Each row gives one of 16 films with (11-20) faces. The columns hold the electron affinity and ionisation energy, as calculated with PBE in SIESTA 5.4.2. The crystal structures had been relaxed with PBEsol before these calculations.

| crystal | crystal structure | film | electron affinity (eV) | ionisation energy (eV) |
|---|---|---|---|---|
| CdSnO3(11-20) | R-3 | 5.5 Å | 5.2 | 6.60 |
| GaAl3As4(11-20) | P-3m1 | 5.6 Å | 4.9 | 5.01 |
| Al4GaSb4P(11-20) | R3m | 6.4 Å | 4.7 | 4.80 |
| InN(11-20) | wurtzite | 5.3 Å | 4.6 | 5.07 |
| Ga2SbAs(11-20) | R3m | 6.2 Å | 4.6 | 4.64 |
| GaInAs2(11-20) | R3m | 6.2 Å | 4.5 | 4.89 |
| BiSb(11-20) | R3m | 8.9 Å | 4.1 | 4.22 |
| Cd4As2S(11-20) | P3m1 | 6.7 Å | 3.9 | 5.09 |
| AlAs(11-20) | wurtzite | 10.0 Å | 3.8 | 5.35 |
| ScTlSe2(11-20) | R-3m | 5.8 Å | 3.6 | 4.15 |
| GaSb(11-20) | wurtzite | 10.8 Å | 3.6 | 4.55 |
| AlH3(11-20) | R-3c | 4.4 Å | 3.3 | 6.34 |
| MgZnTe2(11-20) | R3m | 6.6 Å | 3.2 | 5.34 |
| Al4C3(11-20) | R-3m | 6.7 Å | 3.2 | 4.64 |
| ScAlO3(11-20) | R3c | 7.6 Å | 2.7 | 6.46 |
| Ca2NCl(11-20) | R-3m | 10.9 Å | 0.7 | 2.34 |

CdSnO3(11-20) has the largest electron affinity in the table, at 5.2 eV. Ca2NCl(11-20) has the smallest, at 0.7 eV. These data show no clear trend of electron affinity with ionisation energy. Averaged over the 5 crystals that contain gallium, the electron affinity is 4.5 eV. Averaged over all others, it is 3.5 eV.